# Crystals that contain sodium: net spin moment per atom, band gap on the k-point mesh, volume per atom and formation energy

The net spin moment per atom, band gap on the k-point mesh, volume per atom and formation energy of 13 crystals that contain sodium were calculated with PBE+U in VASP, and the results are collected in the following table. Gaps under 0.1 eV are given as zero.

| crystal | net moment per atom (μB) | gap on the k-point mesh (eV) | volume per atom (Å³) | formation energy (eV/atom) |
|---|---|---|---|---|
| NaMn8O13 (R-3) | 1.41 | 0.00 | 11.45 | -1.93 |
| Na2NiO2F (P-3m1) | 0.17 | 0.00 | 10.97 | -1.85 |
| NaCr3O6 (Cc) | 0.70 | 0.88 | 13.00 | -2.10 |
| Na6MnO5 (I4mm) | 0.25 | 0.90 | 12.73 | -1.63 |
| Na2Cr2O3F2 (C2/m) | 0.67 | 0.97 | 13.09 | -2.26 |
| NaSr3VO6 (R-3c) | 0.00 | 2.05 | 14.12 | -2.83 |
| NaCrSnO4 (Imma) | 0.00 | 2.35 | 12.84 | -2.19 |
| BaNaFeO3 (Cmce) | 0.00 | 2.70 | 17.80 | -2.16 |
| NaCr3F10 (Fdd2) | 0.21 | 2.95 | 13.78 | -3.05 |
| KNa2NiF5 (P4/mbm) | 0.22 | 3.09 | 14.43 | -2.57 |
| NaCdNi2F7 (Imma) | 0.00 | 3.47 | 12.68 | -2.52 |
| Na2AlCoF7 (Imma) | 0.00 | 3.61 | 12.51 | -3.18 |
| NaMgVO4 (Cmcm) | 0.00 | 3.63 | 12.42 | -2.59 |

Net spin moment per atom and band gap on the k-point mesh are negatively correlated in this set: crystals whose net spin moment per atom is larger mostly have a smaller band gap on the k-point mesh. This does not apply to every pair. KNa2NiF5 has a larger net spin moment per atom than NaSr3VO6 (0.22 μB and 0.00 μB) and nevertheless a larger band gap on the k-point mesh (3.09 eV and 2.05 eV). A further deviation concerns Na2Cr2O3F2. Its net spin moment per atom is larger than that of Na2NiO2F (0.67 μB against 0.17 μB), but its band gap on the k-point mesh is nevertheless larger, at 0.97 eV compared with 0.00 eV for Na2NiO2F.

Not all of these crystals are necessarily makeable, and calculations of this kind do not decide the matter. Some exist only on paper.